This table covers volume per atom and density for 13 crystals that contain aluminium. The numbers come from calculations. They were run in the unnamed code with PBE. The mean atomic mass is not a calculated result. It follows from the formula.

| crystal | structure | volume per atom (Å³) | mean atomic mass (u) | density (g/cm³) |
|---|---|---|---|---|
| AlSn | P6/mmm | 36.93 | 73 | 3.27 |
| Al5InAs6 | R3 | 24.37 | 58 | 3.97 |
| AlAs | zinc blende | 23.49 | 51 | 3.60 |
| AlCd2 | P6_3/mmc | 21.40 | 84 | 6.51 |
| AlAu2 | P4/nmm | 18.09 | 140 | 12.88 |
| ScAl4 | I4/m | 17.71 | 31 | 2.87 |
| Al3Si2B | P6/mmm | 17.42 | 25 | 2.35 |
| Zn4Al3Si9 | P1 | 16.92 | 37 | 3.65 |
| AlCo3 | Im-3m | 13.32 | 51 | 6.35 |
| Al3BN2 | P4_2/mnm | 13.19 | 20 | 2.51 |
| Be2Al | I4/mmm | 11.63 | 15 | 2.14 |
| AlH3 | R-3c | 8.62 | 8 | 1.45 |
| AlBN2 | chalcopyrite | 8.09 | 16 | 3.38 |

The volume per atom and the mean atomic mass tend to rise together. A larger volume per atom usually comes with a higher mean atomic mass. Some crystals may not follow. An exception is Al5InAs6 compared with AlAu2. Its volume per atom is larger: 24.37 Å³ versus 18.09 Å³. Its mean atomic mass is lower: 58 u versus 140 u. ScAl4 and AlCo3 likewise go against the tendency. The volume per atom of ScAl4 is 17.71 Å³, and that of AlCo3 is 13.32 Å³. The larger volume per atom belongs to ScAl4. Even so, ScAl4 has the lower mean atomic mass. Its value is 31 u, compared with 51 u for AlCo3. The top value of the volume per atom belongs to AlSn: 36.93 Å³. The bottom value belongs to AlBN2: 8.09 Å³.